We begin with a table of 14 crystals that contain nitrogen, giving the volume per atom and formation energy of each as calculated with PBEsol in the program ABINIT.

```
crystal     structure  volume per atom (Å³)  formation energy (eV/atom)
ScGaN2           P3m1                12.758                      -1.141
Zr2TaNbN4       P-6m2                11.043                      -1.615
ScB3N4          P-43m                 7.727                      -0.800
Ti3AlN          Pm-3m                13.645                      -1.063
Hf3N4           Fd-3m                12.973                      -1.784
Zr2Si3GeN8        R3m                10.375                      -0.944
ScInN2         P4/mmm                11.925                      -0.911
TaN          wurtzite                12.748                      -0.935
Ga2AsN          P-4m2                16.402                      -0.151
HfTaN2          P-6m2                10.853                      -1.593
HfTi3N4          Cmmm                 9.868                      -1.942
ScGaN2          P-6m2                12.103                      -1.098
Ga6AsN5          P31m                12.851                      -0.431
YScInN3          I4mm                12.779                      -1.227
```

No crystal in the table exceeds the formation energy of Ga2AsN, which is -0.151 eV/atom, and none falls below that of HfTi3N4, which is -1.942 eV/atom. No clear tendency links the formation energies to the volumes per atom of these crystals. If we group together the 3 crystals that contain hafnium, their formation energies average -1.773 eV/atom. The other crystals average -0.938 eV/atom.